Listed below are the band gap, electron affinity and ionisation energy of 16 films that contain sulfur. All values were calculated with PBEsol using VASP. Prior to these calculations, the structures had been relaxed with PBE.

| crystal | crystal structure | film | band gap (eV) | electron affinity (eV) | ionisation energy (eV) |
|---|---|---|---|---|---|
| Zn3TeSeS(11-20) | P3m1 | 6.1 Å | 1.89 | 3.763 | 5.649 |
| Pb2SeS(11-20) | R-3m | 4.3 Å | 1.64 | 3.214 | 4.851 |
| NaS(10-10) | P-62m | 4.4 Å | 1.04 | 2.494 | 3.536 |
| Cd3TeSeS(100) | Imm2 | 8.9 Å | 1.11 | 4.367 | 5.473 |
| ZnSO4(100) | I-4 | 5.0 Å | 4.24 | 4.011 | 8.249 |
| LiScS2(11-20) | R-3m | 5.5 Å | 1.00 | 3.907 | 4.912 |
| Al2CS(11-20) | R3m | 3.5 Å | 1.83 | 3.103 | 4.937 |
| Zn3Te2S(100) | I-4m2 | 4.2 Å | 1.75 | 3.538 | 5.291 |
| Na2LaLuS4(010) | C2/m | 10.1 Å | 2.05 | 2.689 | 4.741 |
| AgGaS2(110) | I-42d | 8.2 Å | 1.56 | 4.431 | 5.987 |
| AlInS3(11-20) | R3c | 9.5 Å | 1.30 | 4.879 | 6.183 |
| Na3AsS4(001) | P-42_1c | 10.8 Å | 1.79 | 4.180 | 5.966 |
| Pb6SeS5(110) | P2/m | 11.1 Å | 0.81 | 4.120 | 4.925 |
| MgSnPb4S6(110) | P2/m | 3.6 Å | 0.23 | 3.643 | 3.877 |
| CdZnS2(11-20) | R3m | 6.0 Å | 1.97 | 4.019 | 5.986 |
| Sn2Pb3S5(010) | C2/m | 8.4 Å | 1.09 | 3.484 | 4.571 |

Crystals with a higher ionisation energy tend to have a larger electron affinity as well. Zn3TeSeS(11-20) does not follow this tendency. Compared with Pb6SeS5(110), it has the higher ionisation energy (5.649 eV against 4.925 eV), but the smaller electron affinity (3.763 eV against 4.120 eV). For Al2CS(11-20) and Pb6SeS5(110), the ionisation energy is almost the same (4.937 eV, 4.925 eV), whereas the electron affinity is clearly different (3.103 eV, 4.120 eV).